The table below holds 13 point defects in crystals that contain tellurium. Its columns give the maximum shift of a host atom and defect formation energy. The values come from calculations with LDA in CP2K.

```
crystal      crystal structure                                                                       defect  max. shift of a host atom (Å)  defect formation energy (eV)
SnTe                      R-3m      Sn vacancy, +0.75% biaxial strain in the (0001) plane, cell of 31 atoms                          0.053                         0.561
Sn4Te2SeS                 P2/m  S-on-Se antisite, −1.5% biaxial strain in the (001) plane, cell of 32 atoms                          0.059                        -0.124
GeBiSb3Te7                P3m1                            Sb-on-Te antisite (site 4 of 7), cell of 36 atoms                          0.091                         0.763
GeSb2Te2Se2                R3m                  Ge-on-Sb antisite (next to 3 Sb and 3 Te), cell of 28 atoms                          0.140                         0.093
BiSbTeSe2                    –                  Se vacancy (next to 2 Bi and 1 Sb), sheet, cell of 19 atoms                          0.145                         1.295
GeSb2Te3S                  R3m                                                 Ge vacancy, cell of 27 atoms                          0.174                         1.179
GeBi2Te4                   R3m                                                 Ge vacancy, cell of 27 atoms                          0.190                         1.080
MoTe2                        –                                          Te vacancy, sheet, cell of 35 atoms                          0.206                         2.633
Bi3SbTe6                     –                     Te-on-Bi antisite (site 1 of 3), sheet, cell of 20 atoms                          0.392                         1.143
ZrTe2                CdI2 type                                                 Zr vacancy, cell of 26 atoms                          0.957                         1.746
Sb6Te7Se2                 C2/m                                            Sb interstitial, cell of 31 atoms                          1.129                         1.783
Zn2TeSe                    R3m  Se interstitial, +0.5% biaxial strain in the (0001) plane, cell of 29 atoms                          1.300                         1.495
BiSbTe2Se                   Cm                                            Te interstitial, cell of 31 atoms                          1.706                         1.511
```

The largest maximum shift of a host atom in the table is that of the Te interstitial in BiSbTe2Se. The smallest is that of the Sn vacancy in SnTe. Crystals with a higher defect formation energy mostly have a larger maximum shift of a host atom as well. This is a tendency, not a strict rule. Compare the Te vacancy in MoTe2 with the Se interstitial in Zn2TeSe. The defect formation energy of the Te vacancy in MoTe2 is higher, 2.633 eV against 1.495 eV. But the maximum shift of a host atom of the Te vacancy in MoTe2 is smaller, 0.206 Å against 1.300 Å. Consider the 4 crystals that contain germanium. Their maximum shift of a host atom averages 0.149 Å. For all other crystals, the average is 0.661 Å. The defects are neutral. Their energies are for atoms exchanged with the pure elements.